### Calculated densities of states near the Fermi level of crystals that contain gallium

We computed the densities of states near the Fermi level of 13 crystals that contain gallium at the WC level in Quantum ESPRESSO 7.5, and the table gathers the values. The crystal structures had been relaxed with PBE before these calculations. The mean atomic mass needs no calculation beyond the formula of each crystal.

| crystal | mean atomic mass (u) | DOS within 0.2 eV of the Fermi level (states/eV per atom) |
|---|---|---|
| Mn3GaFe3Ge (P4mm) | 59.34 | 0.72 |
| Ga2Cd3Pt3 (Pmm2) | 132.74 | 0.34 |
| Ga2CO (R3m) | 41.86 | 0.13 |
| Ga2InBi3 (I-4m2) | 146.87 | 0.15 |
| Zn3Ga2Pt3 (Pmm2) | 115.10 | 0.43 |
| TiGa3N4 (Pm-3m) | 39.13 | 0.27 |
| Ga3CoN (R3m) | 56.42 | 0.66 |
| Cr4AlGaC2 (P-6m2) | 41.09 | 0.85 |
| GaInAsN (R3m) | 68.37 | 0.11 |
| GaFe2N3 (Imm2) | 37.24 | 0.59 |
| Ga2InAsN2 (I-4m2) | 59.53 | 0.14 |
| Ga2PN (P3m1) | 46.11 | 0.09 |
| GaIn3Bi4 (P-43m) | 156.26 | 0.14 |

The density of states near the Fermi level and the mean atomic mass do not appear to be related in any systematic way here. The mean density of states near the Fermi level is 0.14 states/eV per atom among the 4 entries that contain indium and 0.45 states/eV per atom among those that do not. At the top end of the density of states near the Fermi level values sits Cr4AlGaC2 with 0.85 states/eV per atom. At the bottom end is Ga2PN with 0.09 states/eV per atom. It should be kept in mind that calculations like these do not show whether each of these crystals can be made, and some have so far existed only on paper.